The table collects PBEsol results from VASP for the transverse speed of sound and band gap of 8 crystals of space group C2/m that contain bismuth.

| crystal | transverse speed of sound (km/s) | band gap (eV) |
|---|---|---|
| Li2LuBiS4 | 2.34 | 1.92 |
| Mg3Bi2 | 1.62 | 0.00 |
| Mg3BiSb | 1.87 | 0.00 |
| Ca2BiSbO6 | 2.94 | 2.18 |
| TaPb2BiO6 | 1.81 | 1.62 |
| Mg3BiAs | 1.95 | 0.17 |
| Tl2BiSbSe4 | 1.74 | 0.00 |
| BaMg2BiAs | 2.30 | 0.66 |

- The band gap mostly increases along with the transverse speed of sound: a higher transverse speed of sound usually comes with a larger band gap.
- Mg3BiAs departs from this trend: its transverse speed of sound is higher than that of TaPb2BiO6 (1.95 km/s against 1.81 km/s), yet its band gap is smaller (0.17 eV against 1.62 eV).
- Crystals that contain magnesium, 4 in number, reach a mean band gap of 0.21 eV, while the others reach 1.43 eV.
- Close agreement in transverse speed of sound, 2.34 km/s for Li2LuBiS4 and 2.30 km/s for BaMg2BiAs, comes with a clear difference in band gap, 1.92 eV and 0.66 eV.